Computed volume per atom, effective hole mass and effective electron mass of crystals that contain arsenic

This table records the calculated volume per atom, effective hole mass and effective electron mass for 13 crystals that contain arsenic. All calculations were done with LDA in GPAW.

```
crystal      structure  volume per atom (Å³)  hole mass (mₑ)  electron mass (mₑ)
AlIn2As3          Imm2                  25.5           0.069               0.028
In4AsP3           Pmm2                  25.2           0.071               0.028
Ga3As2P           P3m1                  21.5           0.114               0.054
Al2GaAs3         I-4m2                  22.4           0.183               0.100
Al3GaSb2As2       Cmm2                  25.2           0.154               0.124
GaAl3As4         P-43m                  22.4           0.199               0.140
Al2GaBAs4        P-42m                  19.9           0.185               0.230
GaB3As4          P-43m                  15.4           0.206               0.264
Ga4AsP3          P-43m                  20.6           0.171               0.269
B4SbAsP2          Pmm2                  13.2           0.268               0.301
AlGaAsP           Pmm2                  21.2           0.212               0.306
Al4As3P           P3m1                  21.8           0.313               0.343
OsAsP             P2/m                  15.4           0.299               0.790
```

AlIn2As3 gave the largest volume per atom of all the crystals listed (25.5 Å³), and B4SbAsP2 gave the smallest volume per atom (13.2 Å³). Across the table, the effective electron mass was generally smaller for crystals whose volume per atom was larger. Against this tendency, Al4As3P had a larger volume per atom than Al2GaBAs4 (21.8 Å³ against 19.9 Å³) but an effective electron mass that was larger (0.343 mₑ against 0.230 mₑ). Splitting the table gave a mean volume per atom of 16.2 Å³ for the 3 crystals that contain boron and of 22.1 Å³ for the rest.